### Table of minimum direct gap, electron affinity and ionisation energy for films that contain tin

Below are the minimum direct gap, electron affinity and ionisation energy for 10 films that contain tin. All values come from optB86b-vdW calculations that I ran in VASP 6.6.1. Structural relaxation was done separately, with r2SCAN, before the calculations reported here.

| crystal | crystal structure | film | minimum direct gap (eV) | electron affinity (eV) | ionisation energy (eV) |
|---|---|---|---|---|---|
| Mg2SnS3(10-10) | P-3m1 | 6.6 Å | 2.31 | 3.71 | 5.9 |
| Si2GeSnC2(010) | Cm | 6.9 Å | 0.45 | 4.65 | 4.9 |
| SnPb2Se3(100) | I4/mmm | 4.3 Å | 1.36 | 3.59 | 4.9 |
| GeSn2Te2Se(11-20) | P3m1 | 4.3 Å | 1.10 | 3.97 | 4.8 |
| Sn3TeSeS(11-20) | P3m1 | 8.5 Å | 1.12 | 3.85 | 4.7 |
| SiGeSn(11-20) | P3m1 | 8.3 Å, H-capped | 1.14 | 3.62 | 4.6 |
| Ge3Sn(11-20) | R3m | 8.3 Å, H-capped | 0.88 | 3.83 | 4.5 |
| Si3GeSn2(100) | Imm2 | 8.2 Å, H-capped | 0.64 | 3.90 | 4.5 |
| Sn2Pb3S5(010) | C2/m | 11.7 Å | 1.28 | 3.30 | 4.5 |
| IrSnSe(100) | P2_1/c | 11.8 Å | 0.38 | 4.23 | 4.4 |

Sorting the table by electron affinity puts most crystals in roughly the reverse order by minimum direct gap, so a larger electron affinity usually means a smaller minimum direct gap. Not every crystal fits. Compared with Sn2Pb3S5(010), Mg2SnS3(10-10) has a larger electron affinity (3.71 eV versus 3.30 eV) but a larger minimum direct gap (2.31 eV versus 1.28 eV).